Crystals with the rock-salt structure: Young's modulus and lattice parameter a

The table below lists the Young's modulus and lattice parameter a of 8 crystals with the rock-salt structure, all calculated with PBE in SIESTA.

\begin{tabular}{lrr}
\hline
crystal & Young's modulus (GPa) & a (Å) \\
\hline
BaTe & 44.6 & 7.0625 \\
YSb & 88.8 & 6.2009 \\
ScAs & 135.1 & 5.4910 \\
LuBi & 84.1 & 6.2297 \\
LaP & 111.6 & 6.0643 \\
CdO & 151.6 & 4.7460 \\
MgSe & 106.5 & 5.5561 \\
YP & 148.8 & 5.6692 \\
\hline
\end{tabular}

Crystals with a larger lattice parameter a tend to have a lower Young's modulus, although the relation is not strict. The comparison of LaP with MgSe runs against this pattern. Although LaP has a larger lattice parameter a (6.0643 Å versus 5.5561 Å), its Young's modulus of 111.6 GPa is higher than that of MgSe (106.5 GPa). In this set, CdO stands at the top in Young's modulus, with 151.6 GPa, and BaTe at the bottom, with 44.6 GPa.